Crystals that contain copper: volume per atom, density and Fermi velocity

The table lists volume per atom, density and Fermi velocity for 8 crystals that contain copper, calculated with PBE in CP2K. The formula alone gives the mean atomic mass. It is not a calculated result.

| crystal | structure | volume per atom (Å³) | mean atomic mass (u) | density (g/cm³) | mean Fermi velocity (×10⁵ m/s) |
|---|---|---|---|---|---|
| Li2CuSn | Heusler | 16.11 | 49.0 | 5.1 | 10.4 |
| AlNiCu | half-Heusler | 14.42 | 49.7 | 5.7 | 6.9 |
| Al2CuPt | P-3m1 | 16.54 | 78.1 | 7.8 | 8.4 |
| CdCu2 | I4/mmm | 15.02 | 79.8 | 8.8 | 10.9 |
| NiCu2 | I4/mmm | 11.61 | 61.9 | 8.9 | 4.3 |
| NiCu2Hg | P4/mmm | 14.02 | 96.6 | 11.4 | 5.1 |
| AlCuAu2 | I-4m2 | 15.55 | 121.1 | 12.9 | 9.1 |
| CuRe | P4/mmm | 13.56 | 124.9 | 15.3 | 5.4 |

A larger volume per atom tends to go with a higher Fermi velocity, with some exceptions. The trend does not hold for Al2CuPt and CdCu2. Al2CuPt has the larger volume per atom, 16.54 Å³ against 15.02 Å³, but its Fermi velocity is lower, 8.4 ×10⁵ m/s against 10.9 ×10⁵ m/s. Mean Fermi velocity: 5.4 ×10⁵ m/s for the 3 crystals that contain nickel, 8.8 ×10⁵ m/s for the rest.